This entry collects calculated values of the density of states near the Fermi level and mean nearest-neighbour distance for 9 films with (10-10) faces. All calculations were carried out in the unnamed plane-wave code at the r2SCAN+D3(BJ) level.

| crystal | crystal structure | film | DOS within 0.2 eV of the Fermi level (states/eV per atom) | mean nearest-neighbour distance (Å) |
|---|---|---|---|---|
| Sc2VN3(10-10) | P-3m1 | 8.0 Å | 0.411 | 2.033 |
| WMoN2(10-10) | P-3m1 | 7.3 Å | 0.355 | 2.092 |
| LiSc2Cu3Si3(10-10) | – | 11 Å, Li at the surface | 0.446 | 2.505 |
| Sc2CdCu3Si3(10-10) | – | 11 Å, Cd at the surface | 0.453 | 2.526 |
| MgSc2Cu3Si3(10-10) | – | 11 Å, Mg at the surface | 0.407 | 2.529 |
| ScCuSi(10-10) | – | 11 Å, Sc at the surface | 0.252 | 2.534 |
| LiZrTa(10-10) | P6_3/mmc | 16.5 Å | 0.705 | 2.636 |
| Zn2Al7(10-10) | P-31m | 8.5 Å | 0.301 | 2.692 |
| HfAl2(10-10) | P6_3/mmc | 13.6 Å | 0.375 | 2.714 |

For this set of crystals, knowing the density of states near the Fermi level gives little indication of the mean nearest-neighbour distance. With almost equal density of states near the Fermi level, namely 0.411 states/eV per atom for Sc2VN3(10-10) and 0.407 states/eV per atom for MgSc2Cu3Si3(10-10), the two crystals nevertheless show a clear difference in mean nearest-neighbour distance: 2.033 Å and 2.529 Å.